I calculated the density and mean nearest-neighbour distance of 10 crystals that contain gallium with PET-OMat-S, using UPET 0.3.1, and collected the results in the table below. The mean atomic mass is not a result of the calculations. It follows directly from each formula.

| crystal | structure | mean atomic mass (u) | density (g/cm³) | mean nearest-neighbour distance (Å) |
|---|---|---|---|---|
| Al4GaSb5 | Imm2 | 78.6 | 4.33 | 2.70 |
| GaIn5As5N | Cm | 86.0 | 5.50 | 2.46 |
| Al2GaBSbAs5 | R3m | 63.1 | 4.48 | 2.40 |
| AlGa3BAs5 | R3m | 62.2 | 4.74 | 2.36 |
| Al2Ga2Sb3As | Cm | 79.2 | 4.64 | 2.59 |
| Ga5As2PN2 | R3m | 55.7 | 5.11 | 2.17 |
| GaInCuO4 | R3m | 44.6 | 6.17 | 1.99 |
| GaAu2Sn2Bi | P-4m2 | 151.7 | 9.84 | 2.89 |
| GaInCo2Cu2 | P-6m2 | 71.6 | 8.77 | 2.45 |
| Ga3Sb2P | P3m1 | 80.6 | 4.98 | 2.53 |

Of all the crystals here, GaAu2Sn2Bi has the largest mean nearest-neighbour distance (2.89 Å) and GaInCuO4 the smallest mean nearest-neighbour distance (1.99 Å). Most crystals with a larger mean nearest-neighbour distance also come out with a higher mean atomic mass. Compare Al4GaSb5 with GaIn5As5N. With 2.70 Å against 2.46 Å, Al4GaSb5 has a larger mean nearest-neighbour distance, yet its mean atomic mass of 78.6 u is lower than the 86.0 u of GaIn5As5N. Calculations of this kind do not show whether all of these crystals can be made, and some of them exist only on paper.